## Calculated lattice parameter b and density for crystals of space group Pmma

The table below lists the lattice parameter b and density of 9 crystals of space group Pmma, all calculated with LDA in GPAW 26.7.0.

```
crystal  b (Å)  density (g/cm³)
SiGe     3.905            3.995
Si2GeSn  4.050            4.413
MgCd     3.155            5.844
CdAu     3.042           14.579
NbIr     2.795           15.497
IrMo     2.726           16.837
TaPt     2.756           20.008
PtW      2.715           21.337
IrW      2.736           21.674
```

The lattice parameter b ranges from 2.715 Å for PtW up to 4.050 Å for Si2GeSn. On the whole, lattice parameter b and density move in opposite directions here. Where the lattice parameter b is larger, the density is usually lower.

Compare Si2GeSn with SiGe. Although Si2GeSn has the larger lattice parameter b, 4.050 Å against 3.905 Å, its density of 4.413 g/cm³ is higher than that of SiGe, 3.995 g/cm³. Splitting the table helps here: 3 crystals contain iridium, with a mean lattice parameter b of 2.752 Å, while the others average 3.270 Å.